**Calculated maximum zone-centre phonon frequency without LO shift and density of crystals that contain oxygen**

We consider 21 crystals that contain oxygen. Their maximum zone-centre phonon frequency without LO shift and density, given in the table, are results of PET-OMat-S calculations carried out in UPET 0.3.1.

```
crystal               structure  max. phonon at Γ, no LO shift (cm⁻¹)  density (g/cm³)
Hf4Ti2SiGeO16             P-4m2                                961.68             6.80
Ta2MnSnO8                  C2/m                                898.70             6.08
ZrSi3O8                    Cmmm                                878.72             4.53
Si3GeO8                    Immm                                876.79             4.66
La2ZnSiO6                P4/mmm                                870.26             6.72
MgZnCr2O8                    P2                                822.22             4.28
TiSiO4                    I-4m2                                774.01             3.74
ZrTi2NbO8                  C222                                772.67             4.34
Ca2TiNiO6                P4/mmm                                725.97             4.22
Ba2VAlO6                   Pmm2                                685.10             5.84
YTiO3          cubic perovskite                                676.61             5.19
LiGaO2                   P4/mmm                                658.13             5.20
K2NbBiO6                 P4/mmm                                653.57             5.47
LaTiBi2O6                    R3                                629.77             7.67
ScTiBi2O6                    R3                                624.58             7.59
KYCr2O6                  P4/mmm                                622.69             4.83
Mg3CdO4                    P3m1                                614.29             3.87
Fe2Ni3O5                   R-3m                                536.81             6.18
MgZnO2                     P3m1                                516.38             4.10
BaIrO3         cubic perovskite                                501.47             9.21
Gd2SeO2                   P-3m1                                415.71             7.72
```

Of the crystals in the table, Hf4Ti2SiGeO16 has the highest maximum zone-centre phonon frequency without LO shift, at 961.68 cm⁻¹, and Gd2SeO2 the lowest, at 415.71 cm⁻¹. No consistent connection between the density and the maximum zone-centre phonon frequency without LO shift can be discerned in these data. For Ta2MnSnO8 and Fe2Ni3O5, the densities are nearly equal (6.08 g/cm³, 6.18 g/cm³), whereas the maximum zone-centre phonon frequencies without LO shift, 898.70 cm⁻¹ and 536.81 cm⁻¹, differ markedly.